We calculated density of states near the Fermi level and maximum atomic spin moment for 9 crystals of four elements. All values come from PBEsol calculations carried out in GPAW.

| crystal | structure | DOS within 0.2 eV of the Fermi level (states/eV per atom) | max. spin moment of an atom (μB) |
|---|---|---|---|
| MnCoCu2O4 | I-4m2 | 0.4 | 3.494 |
| MnCoNi5Pd | Pmm2 | 1.4 | 2.880 |
| Mn2Cu2AsP | P4mm | 0.3 | 2.690 |
| CaFe2GeO6 | Fm-3m | 0.2 | 2.563 |
| MnFe2NiGe2 | P3m1 | 0.9 | 2.473 |
| Sr2VPO6 | P4/mmm | 0.2 | 1.234 |
| CaVPbO4 | I4mm | 0.3 | 0.787 |
| ZrCoMoSi2 | I-4m2 | 1.0 | 0.753 |
| CaCoNiAs2 | I-4m2 | 0.8 | 0.647 |

Knowing the maximum atomic spin moment of a crystal in this set says little about its density of states near the Fermi level. The largest maximum atomic spin moment in the table belongs to MnCoCu2O4 (3.494 μB), the smallest to CaCoNiAs2 (0.647 μB). The 4 crystals that contain manganese have a mean maximum atomic spin moment of 2.884 μB, compared with 1.197 μB for the others.